This table holds calculated minimum direct gaps for 7 crystals that contain indium. The method is PBE, the program ABINIT. All structures had first been relaxed, using LDA. The mean atomic mass is not a calculated result but follows from the formula.

```
crystal,structure,minimum direct gap (eV),mean atomic mass (u)
In2AsP,P3m1,0.3,83.9
LuInN2,P3m1,1.1,79.5
ScInSe3,P6_3/mmc,0.3,79.3
YInN2,P3m1,0.8,57.9
ScInN2,P3m1,1.6,46.9
InAlN2,P3m1,1.1,42.5
Al5InN6,R3,3.1,27.8
```

As a rule, where the mean atomic mass is higher, the minimum direct gap is smaller. One exception is LuInN2. Its mean atomic mass is higher than that of YInN2, 79.5 u against 57.9 u, but its minimum direct gap is larger, 1.1 eV against 0.8 eV.